For 9 crystals that contain molybdenum, density of states near the Fermi level, density and mean nearest-neighbour distance were calculated with PW91, using SIESTA 5.4.2. The results are collected below.

| crystal | structure | DOS within 0.2 eV of the Fermi level (states/eV per atom) | density (g/cm³) | mean nearest-neighbour distance (Å) |
|---|---|---|---|---|
| TaMo3 | Pm-3n | 0.9 | 11.636 | 2.63 |
| PtMo | Pmma | 0.8 | 15.674 | 2.75 |
| WMo7 | P2/m | 0.6 | 11.142 | 2.74 |
| TaMo5 | P2/m | 0.5 | 11.275 | 2.73 |
| MoPbO3 | cubic perovskite | 0.4 | 8.912 | 2.18 |
| BaMoO3 | cubic perovskite | 0.4 | 6.929 | 2.20 |
| HfWMo2N2 | P4mm | 0.4 | 12.667 | 2.19 |
| Hf2MoCN2 | Imm2 | 0.4 | 11.776 | 2.21 |
| SrMoO3 | cubic perovskite | 0.4 | 5.997 | 2.17 |

Mean nearest-neighbour distance and density of states near the Fermi level mostly change together, with larger mean nearest-neighbour distances going along with higher densities of states near the Fermi level. The trend does not always hold. WMo7 has a larger mean nearest-neighbour distance than TaMo3 (2.74 Å against 2.63 Å), yet its density of states near the Fermi level is lower: 0.6 states/eV per atom compared with 0.9 states/eV per atom. The largest mean nearest-neighbour distance belongs to PtMo with 2.75 Å, the smallest mean nearest-neighbour distance to SrMoO3 with 2.17 Å.